**Computed change in volume per atom, distance to the site's neighbours and density of states near the Fermi level of selected point defects in crystals that contain palladium**

This table collects calculated change in volume per atom, distance to the site's neighbours and density of states near the Fermi level for 6 point defects in crystals that contain palladium. All values come from HSE06 calculations carried out in the unnamed code.

```
crystal     crystal structure                      defect  change in volume (%)  mean distance to neighbours (Å)  DOS within 0.4 eV of the Fermi level (states/eV per atom)
V3Pd                    Pm-3n                    16.7% Mo                   2.5                            2.784                                                        0.7
In7Pd3                  Im-3m  Ni-doped, cell of 40 atoms                  −0.8                            2.732                                                        0.2
ScInPdPt                F-43m  Tl-doped, cell of 32 atoms                   0.3                            2.884                                                        0.4
NiCuPd4Sn2               Pmmm                      25% Pt                   0.1                            2.781                                                        0.3
Pd3Se4               I4_1/amd  Te-doped, cell of 28 atoms                   1.3                            2.611                                                        0.3
InPd3                  I4/mmm  Mg-doped, cell of 32 atoms                  −0.5                            2.816                                                        0.3
```

The density of states near the Fermi level is highest for V3Pd with 16.7% Mo and lowest for Ni-doped In7Pd3, the two values being 0.7 states/eV per atom and 0.2 states/eV per atom. On the whole, the density of states near the Fermi level is higher where the change in volume per atom is larger. One exception is Te-doped Pd3Se4: its change in volume per atom of 1.3 % is larger than the 0.3 % of Tl-doped ScInPdPt, but its density of states near the Fermi level, 0.3 states/eV per atom, is lower than that of Tl-doped ScInPdPt, 0.4 states/eV per atom.